This table holds the density and maximum zone-centre phonon frequency without LO shift for 8 crystals that contain copper. None of it is measured: the numbers were computed with PET-MAD-S 1.6, using UPET.

```
crystal,structure,density (g/cm³),"max. phonon at Γ, no LO shift (cm⁻¹)"
CuAg5Sn2,Pmm2,9.6,160.3
ScCuTe2,I-42d,5.0,236.3
MgCuAsCl,I-4m2,4.2,357.8
Al3Cu,Cu3Au type,4.1,363.9
CuO,rock salt,7.2,375.4
Cu2S,Pn-3m,4.4,425.9
CuSiP2,I-42d,3.6,445.6
Be2GaCuS4,I-42m,3.5,563.3
```

There is a rough trend in the table: a higher density mostly comes with a lower maximum zone-centre phonon frequency without LO shift. Take CuO (density 7.2 g/cm³, maximum zone-centre phonon frequency without LO shift 375.4 cm⁻¹) and MgCuAsCl (density 4.2 g/cm³, maximum zone-centre phonon frequency without LO shift 357.8 cm⁻¹). The first has the higher density, but its maximum zone-centre phonon frequency without LO shift is higher, which goes against the trend. No crystal in the table has a density above that of CuAg5Sn2 (9.6 g/cm³) or below that of Be2GaCuS4 (3.5 g/cm³).